For 7 films with (010) faces, the density of states near the Fermi level, work function, mean nearest-neighbour distance and surface energy were calculated in VASP at the PBE level and are listed below.

<table>
<tr><th>crystal</th><th>crystal structure</th><th>film</th><th>DOS within 0.2 eV of the Fermi level (states/eV per atom)</th><th>work function (eV)</th><th>mean nearest-neighbour distance (Å)</th><th>surface energy (J/m²)</th></tr>
<tr><td>HfVO4(010)</td><td>Cmmm</td><td>6.7 Å</td><td>0.299</td><td>5.1</td><td>1.918</td><td>0.4</td></tr>
<tr><td>CuAgS2(010)</td><td>P2_1/c</td><td>9.3 Å</td><td>0.664</td><td>5.5</td><td>2.291</td><td>0.8</td></tr>
<tr><td>TiNiSi(010)</td><td>Pnma</td><td>3.7 Å</td><td>0.880</td><td>4.4</td><td>2.352</td><td>2.2</td></tr>
<tr><td>CoRhAs(010)</td><td>Pnma</td><td>5.7 Å</td><td>1.027</td><td>4.8</td><td>2.379</td><td>1.5</td></tr>
<tr><td>TiPtSi2(010)</td><td>Pmc2_1</td><td>4.7 Å</td><td>0.770</td><td>4.7</td><td>2.463</td><td>1.2</td></tr>
<tr><td>TiTa3(010)</td><td>Cmmm</td><td>7.0 Å</td><td>1.603</td><td>4.7</td><td>2.782</td><td>2.2</td></tr>
<tr><td>Li3Mg2(010)</td><td>C2/m</td><td>9.6 Å</td><td>0.489</td><td>3.3</td><td>2.892</td><td>0.6</td></tr>
</table>

Where mean nearest-neighbour distance is larger, work function is usually smaller. Against the tendency, TiPtSi2(010) shows a larger mean nearest-neighbour distance than TiNiSi(010) (2.463 Å vs. 2.352 Å), while its work function is larger (4.7 eV vs. 4.4 eV). Of all entries, CuAgS2(010) has the largest work function at 5.5 eV, while Li3Mg2(010) has the smallest at 3.3 eV.